I calculated the densities of 16 crystals that contain hafnium with PET-MAD-S 1.6. The program used was UPET. The results are collected in the table. The mean atomic mass column was not calculated. It comes from the formula of each crystal.

| crystal | structure | mean atomic mass (u) | density (g/cm³) |
|---|---|---|---|
| HfSnTe2S2 | Imma | 102.8 | 6.191 |
| Hf3CN2 | P-3m1 | 95.9 | 13.320 |
| HfC | rock salt | 95.3 | 12.654 |
| ZrHf5C2N4 | Cmmm | 88.6 | 12.236 |
| ZrHf3C4 | Pmmm | 84.3 | 11.062 |
| Hf3Nb2WN6 | Cmmm | 82.4 | 12.324 |
| Hf3TiC4 | Cmmm | 78.9 | 10.953 |
| ZrHf2RuN4 | Pmmm | 75.7 | 11.140 |
| HfTiPb2O6 | P4/mmm | 73.7 | 9.281 |
| Hf2NbVN4 | Cm | 69.6 | 10.661 |
| Hf2Si3Ge3C2 | R3m | 68.3 | 6.377 |
| Hf2TiWO8 | C2/m | 59.7 | 8.434 |
| HfSiC2 | P6_3mc | 57.6 | 7.301 |
| HfTiSi4 | P2_1/m | 56.4 | 6.174 |
| Sc3HfN4 | Pm-3m | 46.2 | 6.771 |
| HfSi5Ge2C4 | Pmm2 | 42.7 | 5.003 |

Hf3CN2 has a density of 13.320 g/cm³. This is the highest density in the table. HfSi5Ge2C4 has the lowest density, at 5.003 g/cm³. When the density is higher, the mean atomic mass is usually higher too. The trend does not hold for ZrHf2RuN4 and HfSnTe2S2. ZrHf2RuN4 has a density of 11.140 g/cm³, while HfSnTe2S2 has 6.191 g/cm³. However, ZrHf2RuN4 has a mean atomic mass of 75.7 u, which is lower than the 102.8 u of HfSnTe2S2. Density is the mean atomic mass over the volume per atom. For HfSnTe2S2, the mean atomic mass is higher than for ZrHf2RuN4. However, each atom of HfSnTe2S2 occupies 27.558 Å³, while each atom of ZrHf2RuN4 occupies only 11.278 Å³. This extra room makes HfSnTe2S2 the less dense of the two. A mean density of 6.214 g/cm³ is found for the 4 crystals that contain silicon. The remaining crystals give a mean of 10.419 g/cm³.